This table brings together the in-plane Young's modulus and minimum direct gap of 13 single layers. The numbers come from calculations with PW91 in GPAW 26.7.0.

```
crystal  in-plane Young's modulus (N/m)  minimum direct gap (eV)
WS2                              137.64                      1.8
PtO2                             134.00                      2.1
MoS2                             122.50                      1.6
WSe2                             114.72                      1.5
MoSe2                            102.58                      1.4
WTe2                              86.20                      1.1
PtS2                              80.17                      1.9
PbO2                              75.48                      1.7
PtSe2                             66.35                      1.5
PtTe2                             60.51                      1.0
In2SeS                            50.82                      1.6
GeI2                              23.06                      2.5
CdI2                              20.77                      2.6
```

The in-plane Young's modulus spans from 20.77 N/m for CdI2 up to 137.64 N/m for WS2. We see no clear connection between the minimum direct gap and the in-plane Young's modulus across these crystals. Averaged over the 3 crystals that contain tungsten, the in-plane Young's modulus is 112.85 N/m. For the others it is 73.62 N/m.